Calculated ionisation energy, mean nearest-neighbour distance, band gap and surface energy for films with (100) faces

This table holds the ionisation energy, mean nearest-neighbour distance, band gap and surface energy of 13 films with (100) faces, calculated with PBEsol in the unnamed plane-wave code.

```
crystal            crystal structure    film  ionisation energy (eV)  mean nearest-neighbour distance (Å)  band gap (eV)  surface energy (J/m²)
YSc2InN4(100)                  I-4m2  11.6 Å                   3.769                                2.216           0.99                  1.056
Sr2ZnCu2S2O2(100)             I4/mmm   4.0 Å                   2.116                                2.191           0.20                  0.815
Si2GeC(100)                   Pmn2_1  10.1 Å                   4.908                                1.990           0.28                  1.071
Ag2SnSeS2(100)                Cmc2_1  12.2 Å                   5.368                                2.426           0.85                  0.185
Sr5TeSe4(100)                   I4/m  14.9 Å                   4.406                                3.037           1.85                  0.537
PbO2(100)                       Pbcn  10.1 Å                   7.743                                2.121           0.19                  1.174
BaAgSeF(100)                  P4/nmm   8.6 Å                   3.810                                2.557           1.28                  0.584
AlGa2N3(100)                    Imm2   6.3 Å                   5.833                                1.853           1.91                  2.089
Li2MgZrO4(100)                 I-4m2  10.5 Å                   5.282                                2.055           3.07                  0.972
Al2CuAgTe4(100)                I-42m  15.2 Å                   5.045                                2.563           0.50                  0.799
Cd4HgTe4Se(100)                 Imm2   6.8 Å                   5.251                                2.707           1.31                  0.272
AlGa4As3P2(100)                I-4m2   5.9 Å                   5.195                                2.388           0.17                  0.829
Zn5TeSe4(100)                  I-4m2   4.1 Å                   5.359                                2.384           2.01                  0.320
```

Li2MgZrO4(100) has the largest band gap in the table, 3.07 eV, and AlGa4As3P2(100) has the smallest band gap, 0.17 eV. The surface energy and the band gap do not appear to be related in any clear way here.